For this comparison I took 6 crystals that contain zirconium and calculated their densities of states at the Fermi level with r2SCAN, using VASP 6.6.1. The atomic positions and cells had been relaxed with PBEsol before I ran these calculations. The mean atomic mass is not a result of the calculations. I read it off the formula.

| crystal | structure | DOS at the Fermi level (states/eV per atom) | mean atomic mass (u) |
|---|---|---|---|
| ZrCo2 | cubic Laves | 1.2 | 69.7 |
| ZrHfN | Pmn2_1 | 0.4 | 94.6 |
| Zr2AlN | P6_3/mmc | 0.4 | 55.9 |
| ZrNbCN | P4/mmm | 0.3 | 52.5 |
| SrZrC4 | C2/m | 0.2 | 37.8 |
| Zr2P2S | P6_3/mmc | 0.0 | 55.3 |

- Crystals with a higher density of states at the Fermi level mostly turn out to have a higher mean atomic mass as well.
- ZrCo2 and ZrHfN break the pattern. With 1.2 states/eV per atom, ZrCo2 has the higher density of states at the Fermi level (against 0.4 states/eV per atom for ZrHfN), while its mean atomic mass of 69.7 u is lower than the 94.6 u of ZrHfN.
- The densities of states at the Fermi level range from 0.0 states/eV per atom for Zr2P2S up to 1.2 states/eV per atom for ZrCo2.